## Computed density of states near the Fermi level and substitution energy for silver-doped crystals

For 15 silver-doped crystals, the density of states near the Fermi level and substitution energy were calculated with PBEsol in VASP and are given below.

| crystal | crystal structure | defect | DOS within 0.4 eV of the Fermi level (states/eV per atom) | substitution energy (eV) |
|---|---|---|---|---|
| LiHg3 | P6_3/mmc | Ag-doped, +1.2% biaxial strain in the (0001) plane, cell of 24 atoms | 0.3 | 1.2 |
| GaNiPdAs | Pmn2_1 | Ag-doped, cell of 32 atoms | 0.4 | 1.4 |
| YIr2 | cubic Laves | Ag-doped, cell of 24 atoms | 0.7 | 1.0 |
| Ir3Mo | P6_3/mmc | Ag-doped, cell of 24 atoms | 0.7 | 2.1 |
| Ti2Ni | antifluorite | Ag-doped, cell of 24 atoms | 1.6 | 1.7 |
| AlCuIr | Pmmm | Ag-doped, cell of 24 atoms | 0.4 | 0.3 |
| TiReSi | P-62m | Ag-doped, cell of 27 atoms | 0.3 | 1.8 |
| MoN | P6_3/mmc | Ag-doped, cell of 32 atoms | 0.4 | 4.3 |
| MgNi | CsCl type | Ag-doped, cell of 32 atoms | 0.5 | 0.0 |
| Pt4Si3Ge | Pm | Ag-doped, cell of 32 atoms | 0.3 | 1.9 |
| ZrTiCu2 | Cm | Ag-doped, cell of 24 atoms | 1.1 | 0.4 |
| CuAu5Sn6 | C2/m | Ag-doped, cell of 36 atoms | 0.4 | 0.4 |
| CaZnNiP2 | I-4m2 | Ag-doped, cell of 25 atoms | 0.4 | 1.1 |
| CdSnP2 | R3m | Ag-doped, cell of 28 atoms | 0.2 | 0.7 |
| MgW | Cmmm | Ag-doped, −1% biaxial strain in the (010) plane, cell of 36 atoms | 0.6 | -0.1 |

Of all entries, the substitution energy is highest for Ag-doped MoN, at 4.3 eV, and lowest for Ag-doped MgW, at -0.1 eV. In this set, knowing the substitution energy gives no useful indication of the density of states near the Fermi level.